Lattice parameter a, formation energy and maximum zone-centre phonon frequency without LO shift across crystals with the Heusler structure that contain iridium

We calculate the lattice parameter a, formation energy and maximum zone-centre phonon frequency without LO shift of 8 crystals with the Heusler structure that contain iridium with MACE-MPA-0 in MACE and collect the values in the table below.

```
crystal   a (Å)  formation energy (eV/atom)  max. phonon at Γ, no LO shift (cm⁻¹)
FePd2Ir  6.2142                        0.24                                   156
LiAl2Ir  6.0248                       -0.74                                   440
LiZn2Ir  6.0583                       -0.33                                   343
FeNi2Ir  5.8422                        0.12                                   191
LiGa2Ir  6.0683                       -0.51                                   326
Al2CuIr  5.9889                       -0.59                                   306
AlIr2W   6.1899                       -0.16                                   242
Al2PtIr  6.0928                       -0.88                                   283
```

Crystals with a higher maximum zone-centre phonon frequency without LO shift mostly have a lower formation energy. LiZn2Ir and Al2PtIr go against this tendency: LiZn2Ir has the higher maximum zone-centre phonon frequency without LO shift (343 cm⁻¹ against 283 cm⁻¹), yet its formation energy is higher (-0.33 eV/atom against -0.88 eV/atom). The formation energy ranges from -0.88 eV/atom for Al2PtIr to 0.24 eV/atom for FePd2Ir.